### Calculated band gaps of crystals of space group R3m

This exercise uses calculated data for 10 crystals of space group R3m. The table gives band gaps, obtained with PBE+D4 in VASP 6.6.1. The geometries used here come from an earlier relaxation with PBE. One column is not a calculated result. The mean atomic mass follows from the formula of each crystal.

| crystal | mean atomic mass (u) | band gap (eV) |
|---|---|---|
| LiAlS2 | 25 | 1.5 |
| AlBP2 | 25 | 0.6 |
| Li2Zn2AsP | 42 | 0.9 |
| Al5As3P2 | 42 | 1.4 |
| AlBAs2 | 47 | 0.5 |
| AlBSb2 | 70 | 0.0 |
| InCuSeS | 72 | 0.0 |
| Al2Ga2InSb5 | 92 | 0.0 |
| In2TeC | 92 | 0.0 |
| GaIn4Bi5 | 157 | 0.0 |

Look at AlBP2 0.6 eV, AlBAs2 0.5 eV, AlBSb2 0.0 eV. The crystals differ only in one element, which descends its group. The band gap decreases throughout. Compare any two crystals in the table. In most cases, the one with the larger band gap has the lower mean atomic mass.

An exception to the trend: Al5As3P2 has a larger band gap than AlBP2 (1.4 eV against 0.6 eV), but a higher mean atomic mass (42 u against 25 u). Of the crystals in the table, 4 contain indium. Their average band gap is 0.0 eV. For the remaining crystals the average is 0.8 eV.